Calculated band gaps of crystals that contain caesium

For 14 crystals that contain caesium, I ran TPSS calculations in VASP 6.6.1 and collected the band gaps in the table below. These runs start from structures that had already been relaxed with r2SCAN. Unlike the other columns, the mean atomic mass comes from the formula, not from the calculations.

| crystal | mean atomic mass (u) | band gap (eV) |
|---|---|---|
| Cs2PbClF6 (Fm-3m) | 62.25 | 0.00 |
| CsHgBr3 (cubic perovskite) | 114.64 | 0.00 |
| CsSrNbWO6 (F-43m) | 59.33 | 0.00 |
| CsW3Cl9 (P-3) | 77.19 | 0.00 |
| CsZn4P3 (P4/mmm) | 60.92 | 0.19 |
| Cs2CdPbBr6 (P4/mmm) | 106.49 | 0.90 |
| CsAsI4 (Cmmm) | 119.24 | 1.08 |
| Cs2O (R-3m) | 93.94 | 1.22 |
| Cs2CdPbBr3Cl3 (Pmmm) | 93.15 | 1.25 |
| CsInI4 (Cmmm) | 125.89 | 1.28 |
| Cs2CdPbCl6 (P4/mmm) | 79.81 | 1.39 |
| CsHgAs3O6 (R3) | 59.48 | 1.69 |
| Cs2ZrI6 (Fm-3m) | 124.27 | 1.88 |
| CsCSN (Pnma) | 47.75 | 4.58 |

Sorting by band gap does not put the mean atomic mass in any recognizable order.